# Distance to the site's neighbours and change in volume per atom for a set of point defects in crystals that contain palladium

Below are 9 point defects in crystals that contain palladium. Their distance to the site's neighbours and change in volume per atom come from PET-OMAD-S calculations run in UPET.

<table>
<tr><th>crystal</th><th>crystal structure</th><th>defect</th><th>mean distance to neighbours (Å)</th><th>change in volume (%)</th></tr>
<tr><td>PdPtIr2Si4</td><td>Pm</td><td>6.25% In</td><td>2.70</td><td>1.793</td></tr>
<tr><td>PdTeSe</td><td>P3m1</td><td>Br-doped, cell of 27 atoms</td><td>2.68</td><td>1.207</td></tr>
<tr><td>PdSbSe</td><td>P2_13</td><td>Br-doped, cell of 24 atoms</td><td>2.74</td><td>1.142</td></tr>
<tr><td>Pd2Si</td><td>P-62m</td><td>Ge-doped, cell of 27 atoms</td><td>2.51</td><td>0.787</td></tr>
<tr><td>HfPd2</td><td>I4/mmm</td><td>11.1% Y, +2.4% biaxial strain in the (001) plane</td><td>2.89</td><td>0.692</td></tr>
<tr><td>Pd</td><td>fcc</td><td>6.25% Ta</td><td>2.72</td><td>0.621</td></tr>
<tr><td>V3Pd</td><td>Pm-3n</td><td>Au-doped, cell of 32 atoms</td><td>2.68</td><td>0.459</td></tr>
<tr><td>Pd9Sn2Bi</td><td>P4/mmm</td><td>25% Cd</td><td>2.82</td><td>−0.311</td></tr>
<tr><td>PdSe2</td><td>Pa-3</td><td>Cu-doped, cell of 24 atoms</td><td>2.55</td><td>−0.577</td></tr>
</table>

In this table the distance to the site's neighbours and the change in volume per atom show no clear relation.